The work function, band gap and mean nearest-neighbour distance given here for 8 films with (11-20) faces were obtained by calculation, with PBEsol as the method and GPAW 26.7.0 as the code.

```json
[
  {"crystal": "Ge3C(11-20)", "crystal structure": "R3m", "film": "7.2 Å", "work function (eV)": 4.3, "band gap (eV)": 0.00, "mean nearest-neighbour distance (Å)": 2.0894},
  {"crystal": "Li3Sc2(11-20)", "crystal structure": "–", "film": "8 Å, Sc at the surface", "work function (eV)": 3.2, "band gap (eV)": 0.00, "mean nearest-neighbour distance (Å)": 2.9838},
  {"crystal": "InBiTe2(11-20)", "crystal structure": "R-3m", "film": "6.7 Å", "work function (eV)": 4.1, "band gap (eV)": 0.00, "mean nearest-neighbour distance (Å)": 3.0596},
  {"crystal": "SrZrPI(11-20)", "crystal structure": "R3m", "film": "6.1 Å", "work function (eV)": 2.6, "band gap (eV)": 0.00, "mean nearest-neighbour distance (Å)": 2.7448},
  {"crystal": "Al2Co(11-20)", "crystal structure": "P-3m1", "film": "4.1 Å", "work function (eV)": 4.2, "band gap (eV)": 0.00, "mean nearest-neighbour distance (Å)": 2.3772},
  {"crystal": "MoSiC2(11-20)", "crystal structure": "R3m", "film": "4.6 Å", "work function (eV)": 4.7, "band gap (eV)": 0.00, "mean nearest-neighbour distance (Å)": 1.8734},
  {"crystal": "AlCuAg(11-20)", "crystal structure": "P3m1", "film": "4.2 Å", "work function (eV)": 4.5, "band gap (eV)": 0.00, "mean nearest-neighbour distance (Å)": 2.5355},
  {"crystal": "Ca2MgAgSi2(11-20)", "crystal structure": "–", "film": "9 Å, Ag at the surface", "work function (eV)": 3.6, "band gap (eV)": 0.00, "mean nearest-neighbour distance (Å)": 2.6979}
]
```

The two properties tend to move in opposite directions: where the work function is larger, the mean nearest-neighbour distance is usually smaller. Not every pair fits the tendency. The work function of InBiTe2(11-20) (4.1 eV) is larger than that of SrZrPI(11-20) (2.6 eV), but the mean nearest-neighbour distance of InBiTe2(11-20), 3.0596 Å, is larger than the 2.7448 Å found for SrZrPI(11-20).